## Results for crystals that contain sulfur: band gaps

Using SIESTA with optB88-vdW, we obtained the band gaps of 8 crystals that contain sulfur, listed in the table below. Structures used here come from earlier relaxations with r2SCAN+rVV10. The mean atomic mass is not a result of the calculations. It follows directly from the formula.

```
crystal            mean atomic mass (u)  band gap (eV)
GeSnS2 (P2_1/c)                   63.86          1.146
Ge4Sn4SeS7 (P1)                   66.80          1.136
GeSnSeS (Pc)                      75.59          0.987
Ge4Sn4Se7S (P1)                   84.39          0.936
GeSnTeS (R3m)                     87.75          0.484
Ga4GeTe6S (P-3m1)                 95.77          0.000
In4GeTe6S (P-3m1)                110.80          0.000
GeSb4Te6S (P-3m1)                113.11          0.264
```

The table shows a tendency for the mean atomic mass to drop as the band gap rises. An exception appears between GeSb4Te6S (band gap 0.264 eV, mean atomic mass 113.11 u) and Ga4GeTe6S (band gap 0.000 eV, mean atomic mass 95.77 u). The band gap is larger for GeSb4Te6S, but its mean atomic mass is higher. The mean band gap is 0.187 eV for the 4 crystals that contain tellurium and 1.051 eV for the remaining ones.